Calculations with SevenNet-0 in SevenNet gave the mean nearest-neighbour distance and density of 10 crystals of space group C2. The table shows the results. The mean atomic mass is set by the formula of each crystal. The calculations do not affect it.

| crystal | mean nearest-neighbour distance (Å) | mean atomic mass (u) | density (g/cm³) |
|---|---|---|---|
| TiSi2O6 | 1.6510 | 22.23 | 2.3 |
| ZrSi2O6 | 1.6713 | 27.04 | 2.6 |
| MgZnFe2F10 | 1.9433 | 27.95 | 3.6 |
| Si3GeC2 | 1.9784 | 30.15 | 3.8 |
| HfSi2O6 | 1.6661 | 36.74 | 3.6 |
| SiGeSn2O8 | 1.7458 | 38.84 | 3.7 |
| LaScHf2O7 | 2.0232 | 59.35 | 6.1 |
| K6TaNbSe16 | 2.6467 | 73.83 | 3.8 |
| Zr3Hf5Si8 | 2.5882 | 86.93 | 8.3 |
| CuAuSn4Bi4 | 2.8652 | 157.13 | 9.3 |

CuAuSn4Bi4 has the highest density in the table, 9.3 g/cm³. TiSi2O6 has the lowest, 2.3 g/cm³. In most cases, a higher density comes with a higher mean atomic mass.

Si3GeC2 and SiGeSn2O8 go against this trend. Si3GeC2 has the higher density of the two, 3.8 g/cm³ against 3.7 g/cm³. Yet its mean atomic mass is lower: 30.15 u against 38.84 u. Density is set by the mean atomic mass and the volume per atom. Their ratio, in u per Å³, times 1.6605 is the density in g/cm³. The mean density is 3.7 g/cm³ for the 5 crystals that contain oxygen. It is 5.8 g/cm³ for the remaining ones. In the series TiSi2O6 2.3 g/cm³, ZrSi2O6 2.6 g/cm³, HfSi2O6 3.6 g/cm³, one element moves down its group. The density increases with each step.